We calculated the maximum atomic spin moment, density of states near the Fermi level and Fermi velocity of 8 crystals that contain palladium with revTPSS, using VASP 6.6.1, and collect the results here. Structure relaxation had been done separately, with PBE.

| crystal | structure | max. spin moment of an atom (μB) | DOS within 0.2 eV of the Fermi level (states/eV per atom) | mean Fermi velocity (×10⁵ m/s) |
|---|---|---|---|---|
| NiPdPt2 | Pmmm | 0.898 | 1.35 | 2.91 |
| Fe2CoPd | P-6m2 | 2.788 | 1.26 | 2.31 |
| CoNiPd | P-6m2 | 2.015 | 1.12 | 2.49 |
| CoPd | R-3m | 1.956 | 1.12 | 3.53 |
| FePd | R-3m | 2.981 | 0.93 | 3.72 |
| FeCoPd | I4mm | 2.901 | 0.74 | 3.27 |
| Fe2CoPd | P4/mmm | 2.933 | 0.59 | 3.81 |
| Mn2ZnPd | P4/mmm | 3.722 | 0.55 | 5.26 |

- As a rule, the density of states near the Fermi level is lower where the maximum atomic spin moment is larger, with some exceptions.
- The trend does not hold for Fe2CoPd (P-6m2) and CoPd. With 2.788 μB against 1.956 μB, Fe2CoPd (P-6m2) has the larger maximum atomic spin moment, and still its density of states near the Fermi level, at 1.26 states/eV per atom, is higher than that of CoPd, at 1.12 states/eV per atom.
- The maximum atomic spin moment of FePd (2.981 μB) is close to that of Fe2CoPd (P4/mmm) (2.933 μB), yet their density of states near the Fermi level differs clearly, at 0.93 states/eV per atom and 0.59 states/eV per atom.